This table gives computed maximum atomic spin moments for 15 crystals of two elements. The calculations used optB86b-vdW as implemented in VASP 6.6.1. We used structures relaxed previously with PBEsol. Unlike the other columns, the mean atomic mass comes from the formula.

```
crystal,structure,max. spin moment of an atom (μB),mean atomic mass (u)
Cr2O3,R-3c,2.9,30.4
Mn3Fe4,R-3m,2.0,55.5
FeSn,P6/mmm,1.7,87.3
Nb6Fe7,R-3m,1.2,73.0
Co4Pd,C2/m,1.7,68.4
FePt3,R-3m,2.9,160.3
NiRh,R-3m,0.6,80.8
FeGe,P6/mmm,1.3,64.2
FeSb2,I4/mcm,1.3,99.8
VPb2,P6_222,1.2,155.1
FeSb3,Im-3,0.9,105.3
Co4Pd3,C2/m,1.8,79.3
CrB2,P6/mmm,0.6,24.5
CrSb2,Pnn2,2.4,98.5
Co4Ru,C2/m,1.3,67.4
```

No systematic dependence of the mean atomic mass on the maximum atomic spin moment appears in these data.